The densities of states near the Fermi level listed here for 8 crystals that contain silicon are calculated values. We obtained them with LDA in GPAW 26.7.0. The structures used here are not relaxed with the same method. They were relaxed earlier with PBEsol. The mean atomic mass in the table is not a result of the calculations. It follows directly from the formula.

```
crystal,structure,mean atomic mass (u),DOS within 0.2 eV of the Fermi level (states/eV per atom)
TaSi2C3,P3m1,45.5,0.416
CoNiSi,P3m1,48.6,0.715
Ti3Co3SiGe2,P-62m,54.9,0.849
Si2Sn,antifluorite,58.3,0.584
Si3Ge3PbC,Pmm2,65.2,0.212
PdSi,P2_13,67.3,0.316
NiPtSi2,Pmn2_1,77.5,0.271
PtSi,Pnma,111.6,0.232
```

Ti3Co3SiGe2 has the highest density of states near the Fermi level in the table, at 0.849 states/eV per atom. The lowest density of states near the Fermi level belongs to Si3Ge3PbC, at 0.212 states/eV per atom. The mean atomic mass and the density of states near the Fermi level mostly move in opposite directions: a higher mean atomic mass usually comes with a lower density of states near the Fermi level. Compare Ti3Co3SiGe2 with TaSi2C3. Although Ti3Co3SiGe2 has the higher mean atomic mass (54.9 u, against 45.5 u), its density of states near the Fermi level of 0.849 states/eV per atom is higher than the 0.416 states/eV per atom of TaSi2C3.